# A survey of band gap, transverse speed of sound and shear modulus in crystals that contain gallium

All entries in the table below, the band gap, transverse speed of sound and shear modulus of 14 crystals that contain gallium, are results of calculations with PBEsol performed in the unnamed plane-wave code.

```
crystal,band gap (eV),transverse speed of sound (km/s),shear modulus (GPa)
MgGa2TeSe3 (P1),1.6,1.9,17.79
GaIn3BiAs3 (Amm2),0.0,1.9,20.80
AlGaI6O18 (P3),3.1,2.0,21.76
AlGaIn2Sb4 (R3m),0.0,2.1,23.60
Ba6AlGaO10 (I-42m),0.0,2.4,35.94
Al3Ga3SbAs5 (P3m1),0.0,2.9,37.43
Ga3InAs2P2 (Pm),0.5,2.9,41.08
Al3Ga5As4P4 (Cm),1.2,3.3,45.53
AlGa2AsP2 (C222_1),1.4,3.4,47.39
GaIn3N4 (R3m),0.0,2.9,57.86
Ga6AsPN4 (P3m1),0.0,3.4,65.92
TaGaO4 (I4_1/amd),3.7,3.3,83.50
Ga2InN3 (Imm2),0.7,3.6,83.66
GaB2P3 (P3m1),0.0,4.9,87.94
```

The shear modulus is highest for GaB2P3 (87.94 GPa) and lowest for MgGa2TeSe3 (17.79 GPa). As a rule, crystals with a higher transverse speed of sound also tend to have a higher shear modulus, though the tendency is not strict. A counterexample is provided by Al3Ga5As4P4 and GaIn3N4. With a transverse speed of sound of 3.3 km/s, Al3Ga5As4P4 lies above GaIn3N4 at 2.9 km/s, but its shear modulus, at 45.53 GPa, is lower than the 57.86 GPa found for GaIn3N4.